# Computed shear modulus, bulk modulus, Poisson's ratio and density for crystals that contain cobalt

The table holds 7 crystals that contain cobalt. It lists their shear modulus, bulk modulus, Poisson's ratio and density. SevenNet was used to compute these with SevenNet-l3i5.

| crystal | structure | shear modulus (GPa) | bulk modulus (GPa) | Poisson's ratio | density (g/cm³) |
|---|---|---|---|---|---|
| MgCoCu2O4 | Cm | 18.34 | 88.2 | 0.403 | 4.76 |
| Ti4Co5Pt | P4/mmm | 37.42 | 170.2 | 0.398 | 8.56 |
| Al3Co2Ag2 | Cm | 26.05 | 104.0 | 0.384 | 6.51 |
| TiCo6Mo | P-6m2 | 59.24 | 211.7 | 0.372 | 8.96 |
| FeCoAuPd | Pmmm | 55.13 | 187.1 | 0.366 | 12.19 |
| Co3Ni2Cu3 | P2/m | 72.86 | 192.6 | 0.332 | 9.04 |
| Co3Ni5 | P2/m | 103.19 | 214.5 | 0.293 | 9.08 |

Crystals with a higher bulk modulus mostly have a higher shear modulus as well. This is a tendency, not a strict rule. An exception: TiCo6Mo has a bulk modulus of 211.7 GPa, above the 192.6 GPa of Co3Ni2Cu3. Its shear modulus, 59.24 GPa, is lower than the 72.86 GPa of Co3Ni2Cu3. TiCo6Mo and Co3Ni5 have nearly the same bulk modulus, 211.7 GPa and 214.5 GPa. Their shear modulus differs clearly, 59.24 GPa against 103.19 GPa. The bulk modulus ranges from 88.2 GPa to 214.5 GPa. The low end is MgCoCu2O4. The high end is Co3Ni5.